Tabulated minimum direct gap and mean nearest-neighbour distance of crystals of space group I-4m2

The following table contains calculated values of the minimum direct gap and mean nearest-neighbour distance for 9 crystals of space group I-4m2. The calculations were performed in SIESTA with AM05.

| crystal | minimum direct gap (eV) | mean nearest-neighbour distance (Å) |
|---|---|---|
| NbAlO4 | 1.78 | 1.937 |
| AlGa2P3 | 1.76 | 2.374 |
| Cd5Te2SeS2 | 0.57 | 2.649 |
| NbGaO4 | 1.99 | 1.973 |
| Al2Ga3Sb5 | 0.46 | 2.669 |
| Al2In3N5 | 0.59 | 2.044 |
| AlGa2As3 | 0.85 | 2.471 |
| ZnCd2S3 | 1.47 | 2.452 |
| NbInO4 | 2.30 | 2.010 |

Of the crystals in the table, Al2Ga3Sb5 has the largest mean nearest-neighbour distance, at 2.669 Å, and NbAlO4 has the smallest, at 1.937 Å. The mean nearest-neighbour distance tends to decrease as the minimum direct gap increases. Crystals whose minimum direct gap is larger mostly show a smaller mean nearest-neighbour distance. One exception is ZnCd2S3, compared with Al2In3N5. Although the minimum direct gap of ZnCd2S3 is larger (1.47 eV against 0.59 eV), its mean nearest-neighbour distance (2.452 Å) is larger than that of Al2In3N5 (2.044 Å).